## Table: basal-plane Drude plasma energy, basal-plane product of resistivity and mean free path and volume per atom of crystals of space group P6_3/mmc

Below are 8 crystals of space group P6_3/mmc. For each one, the table gives basal-plane Drude plasma energy, basal-plane product of resistivity and mean free path and volume per atom. The values come from PBEsol calculations in the unnamed plane-wave code.

| crystal | basal-plane Drude plasma energy (eV) | basal-plane product of resistivity and mean free path (×10⁻¹⁶ Ω m²) | volume per atom (Å³) |
|---|---|---|---|
| LiAgGe | 5.768 | 13.404 | 16.35 |
| Hf2S | 3.105 | 21.215 | 18.86 |
| Sc2Al | 2.589 | 17.981 | 20.67 |
| TaGe | 4.327 | 13.338 | 21.46 |
| ReC2 | 7.219 | 6.924 | 9.44 |
| LaRuSi | 4.335 | 14.607 | 20.92 |
| SrIn2 | 2.396 | 56.265 | 28.63 |
| SrZnSi | 2.503 | 38.911 | 23.11 |

Sort the crystals by volume per atom. The basal-plane Drude plasma energy then mostly falls along the list. So a larger volume per atom tends to go with a lower basal-plane Drude plasma energy. The tendency does not hold for TaGe and Sc2Al. The volume per atom is 21.46 Å³ for TaGe and 20.67 Å³ for Sc2Al. The basal-plane Drude plasma energy is 4.327 eV for TaGe and 2.589 eV for Sc2Al, so higher for TaGe. SrIn2 has the largest volume per atom, at 28.63 Å³. ReC2 has the smallest, at 9.44 Å³.